This entry records Poisson's ratio, transverse speed of sound and volume per atom of 19 crystals of space group P6_3/mmc. The values were calculated with PET-MAD-S 1.6, using UPET 0.3.1.

\begin{tabular}{lrrr}
\hline
crystal & Poisson's ratio & transverse speed of sound (km/s) & volume per atom (Å³) \\
\hline
GaInO3 & 0.3060 & 3.6 & 11.492 \\
HfTiSi & 0.2647 & 2.9 & 16.684 \\
AlInO3 & 0.2903 & 4.1 & 10.866 \\
NaCuAs & 0.3321 & 2.0 & 20.535 \\
Li2MgSn & 0.2100 & 2.8 & 21.599 \\
WMo2N3 & 0.2595 & 3.9 & 9.989 \\
MoB2 & 0.1835 & 5.3 & 9.143 \\
Hf2AsP & 0.2557 & 2.8 & 18.652 \\
Sc2Ga & 0.2450 & 3.3 & 20.314 \\
Zr2SN2 & 0.3406 & 3.2 & 14.596 \\
WMoN2 & 0.2616 & 3.7 & 10.083 \\
Si & 0.2374 & 4.9 & 20.194 \\
NaAgAs & 0.3216 & 1.9 & 19.074 \\
CuAu2Sn3 & 0.3643 & 1.5 & 21.478 \\
Ta3Al3C5 & 0.2217 & 3.9 & 11.168 \\
NaAuAs & 0.3599 & 1.4 & 23.630 \\
NbMo2N3 & 0.2472 & 4.5 & 10.281 \\
Ag & 0.3364 & 1.7 & 17.461 \\
C & 0.0638 & 11.8 & 5.639 \\
\hline
\end{tabular}

The highest Poisson's ratio was found for CuAu2Sn3, at 0.3643. The lowest Poisson's ratio was that of C, at 0.0638. In most pairs of crystals, the one with the higher transverse speed of sound had the lower Poisson's ratio. AlInO3 and Li2MgSn did not fit the tendency. AlInO3 had the higher transverse speed of sound, 4.1 km/s against 2.8 km/s, and still the higher Poisson's ratio, 0.2903 against 0.2100.